## Change in volume per atom, distance to the site's neighbours and density of states near the Fermi level across point defects in crystals that contain ruthenium, calculated values

The table below lists the change in volume per atom, distance to the site's neighbours and density of states near the Fermi level of 13 point defects in crystals that contain ruthenium, which I calculated with PBEsol in VASP 6.6.1.

| crystal | crystal structure | defect | change in volume (%) | mean distance to neighbours (Å) | DOS within 0.4 eV of the Fermi level (states/eV per atom) |
|---|---|---|---|---|---|
| RuWO5 | Amm2 | 20% N | 0.4 | 1.886 | 0.42 |
| TiRuPb2O6 | I4/m | 8.33% F | 2.2 | 2.117 | 0.34 |
| RuBiO3 | R3c | 12.5% Pd | 1.1 | 2.137 | 0.54 |
| Co2NiRuSi8 | P4/mmm | Cu-doped, cell of 24 atoms | 1.5 | 2.407 | 0.31 |
| Al6Cu2Ru | P-3m1 | Ni-doped, cell of 36 atoms | -0.5 | 2.437 | 0.39 |
| RuWP2 | Pmn2_1 | 25% Zr | 4.4 | 2.591 | 0.58 |
| Al2PtRu | Heusler | 25% Ga | 0.7 | 2.606 | 0.37 |
| Al3Cu4Ru3 | Pm | 12.5% Pd | 1.5 | 2.658 | 0.60 |
| IrRu | WC type | 8.33% Fe | -0.6 | 2.671 | 0.95 |
| Cu2Ru3Mo | P-6m2 | 8.33% Au | 1.0 | 2.705 | 0.99 |
| TaNbRu2 | P4/mmm | Zr-doped, cell of 32 atoms | 0.4 | 2.718 | 0.86 |
| Ti2Al3Ru | I-4m2 | 16.7% Ge | -0.4 | 2.863 | 0.56 |
| YRu3B2 | P6/mmm | 16.7% Lu | -0.2 | 3.099 | 0.65 |

YRu3B2 with 16.7% Lu has the largest distance to the site's neighbours in the table, at 3.099 Å, and RuWO5 with 20% N the smallest distance to the site's neighbours, at 1.886 Å. In general, a larger distance to the site's neighbours goes with a higher density of states near the Fermi level in this set, with some exceptions. An example against the trend: Cu-doped Co2NiRuSi8 has a larger distance to the site's neighbours than RuWO5 with 20% N, 2.407 Å compared with 1.886 Å, and still a lower density of states near the Fermi level, 0.31 states/eV per atom compared with 0.42 states/eV per atom. Mean distance to the site's neighbours: 2.047 Å for the 3 crystals that contain oxygen, 2.675 Å for the others.